### Films that contain ruthenium compared by surface energy and work function

Here are 20 films that contain ruthenium, with their surface energy and work function as calculated with PBEsol using CP2K 2026.2.

\begin{tabular}{lrrrr}
\hline
crystal & crystal structure & film & surface energy (J/m²) & work function (eV) \\
\hline
TaNbRu2(110) & P4/mmm & 8.6 Å & 2.671 & 4.86 \\
Al3CoRu2(100) & Cmmm & 4.1 Å & 2.587 & 4.86 \\
Al2NiRu(110) & P4/mmm & 8.4 Å & 2.207 & 5.04 \\
TaNb3Ru4(010) & Cmmm & 5.9 Å & 3.285 & 4.57 \\
TaAlRu2(110) & Heusler & 8.7 Å & 2.994 & 4.84 \\
IrRuSi4(11-20) & R-3m & 5.7 Å & 1.587 & 4.93 \\
CoRuSiGe(100) & P2\_1 & 13.9 Å & 2.196 & 4.35 \\
ZrRuAs(10-10) & P-62m & 17.0 Å & 2.279 & 3.77 \\
RuSi(001) & P2\_13 & 9.4 Å & 2.458 & 4.91 \\
RuB2(100) & Pmmn & 8.6 Å & 2.931 & 5.29 \\
RuGe2(111) & fluorite & 16.9 Å & 0.804 & 4.59 \\
Mg3RuC4(100) & Immm & 8.5 Å & 1.304 & 3.82 \\
VRuO4(010) & Cmmm & 13.1 Å & 0.787 & 6.39 \\
Al4NiRu(11-20) & R-3m & 4.0 Å & 1.626 & 4.32 \\
TiNbRu2(110) & Heusler & 8.7 Å & 2.416 & 4.69 \\
FeRu2Sn(110) & Heusler & 8.7 Å & 1.952 & 4.74 \\
Ir2RuSi6(100) & I4/mmm & 5.9 Å & 1.523 & 4.96 \\
Al3CoRhRu(010) & Amm2 & 8.3 Å & 2.523 & 5.00 \\
RuMo(11-20) & WC type & 5.5 Å & 3.078 & 4.52 \\
RuWO4(010) & Cmmm & 6.8 Å & 1.240 & 5.67 \\
\hline
\end{tabular}

No clear pattern links surface energy and work function among these crystals. For surface energy, the 3 crystals that contain tantalum average 2.983 J/m², against 1.970 J/m² for the others.